Data: lattice parameter a and maximum atomic spin moment of 10 crystals of space group P-42_1m, each value calculated in VASP with PBE+U.

| crystal | a (Å) | max. spin moment of an atom (μB) |
|---|---|---|
| Sr2MgCr2O7 | 8.29 | 2.0 |
| K2CoAs2O7 | 8.36 | 2.7 |
| Sr2Mn2GeO7 | 8.28 | 3.9 |
| Sr2MnPt2O7 | 8.03 | 4.1 |
| Na2V2MnO7 | 8.53 | 4.5 |
| Rb2V2MnO7 | 8.83 | 4.6 |
| Sr2MnSi2O7 | 8.23 | 4.6 |
| K2MnAs2O7 | 8.56 | 4.6 |
| Eu2ZnGe2O7 | 8.26 | 6.7 |
| GdSn3Pb2 | 6.16 | 7.0 |

Highest value of lattice parameter a: Rb2V2MnO7, 8.83 Å. Lowest value: GdSn3Pb2, 6.16 Å. Between the lattice parameter a and the maximum atomic spin moment there is no clear relation in this data. For Sr2MgCr2O7, the lattice parameter a is 8.29 Å and the maximum atomic spin moment is 2.0 μB. For Eu2ZnGe2O7, these are 8.26 Å and 6.7 μB. The lattice parameter a is nearly the same, the maximum atomic spin moment clearly is not.